The data set contains 19 selenium vacancies in crystals that contain selenium. For each, the defect formation energy and density of states near the Fermi level were calculated with r2SCAN+D3(BJ), using VASP.

```
crystal,crystal structure,defect,defect formation energy (eV),DOS within 0.4 eV of the Fermi level (states/eV per atom)
TiMoSe2S2,P3m1,"Se vacancy (next to 3 Mo), cell of 23 atoms",3.4,0.39
TaW3Se8,Pmm2,"Se vacancy (site 3 of 4), cell of 23 atoms",3.0,0.17
W2Te3Se,Pm,"Se vacancy (site 1 of 2), cell of 23 atoms",3.7,0.30
GeSeS,P-3m1,"Se vacancy, cell of 53 atoms",0.6,0.14
ZrHfTe2Se2,P3m1,"Se vacancy (next to 3 Zr), cell of 23 atoms",4.1,0.32
PtSnSe4,P-3m1,"Se vacancy (next to 3 Sn), cell of 23 atoms",1.7,0.09
NbSnSe4,P-3m1,"Se vacancy (next to 3 Sn), cell of 23 atoms",1.6,0.37
HfTiTe2Se2,P3m1,"Se vacancy (next to 3 Hf), cell of 23 atoms",4.3,0.39
TiSnTe2Se2,Pm,"Se vacancy (next to 2 Sn and 1 Ti), cell of 23 atoms",1.5,0.40
AuSe,C2/m,"Se vacancy (site 1 of 2), cell of 23 atoms",1.6,0.16
TiPt2SnSe8,P3m1,"Se vacancy (site 1 of 8), cell of 35 atoms",2.3,0.28
TaWSe3S,P3m1,"Se vacancy (site 2 of 3), cell of 23 atoms",3.7,0.40
Hf5Te3Se7,P3m1,"Se vacancy (site 7 of 7), cell of 59 atoms",4.4,0.22
NiTeSe,P3m1,"Se vacancy, cell of 26 atoms",1.3,0.49
PtSeS,P-3m1,"Se vacancy, cell of 23 atoms",2.1,0.23
Nb2WMoSe8,Pmm2,"Se vacancy (next to 2 Mo and 1 Nb), cell of 23 atoms",3.1,0.40
HfTaTeSe3,Pm,"Se vacancy (site 4 of 6), cell of 23 atoms",4.0,0.47
NbMoSe4,P-6m2,"Se vacancy (next to 3 Mo), cell of 23 atoms",3.5,0.45
TaPt3Se4S4,P3m1,"Se vacancy (site 4 of 4), cell of 35 atoms",1.9,0.30
```

Within the table, the density of states near the Fermi level is highest for the Se vacancy in NiTeSe, at 0.49 states/eV per atom, and lowest for the Se vacancy in PtSnSe4, at 0.09 states/eV per atom. The values of the defect formation energy and of the density of states near the Fermi level appear unrelated across these crystals. Separating the 3 crystals that contain molybdenum from the others gives mean values of the density of states near the Fermi level of 0.41 states/eV per atom and 0.30 states/eV per atom, respectively. The defects are neutral, and their energies are for atoms exchanged with the pure elements.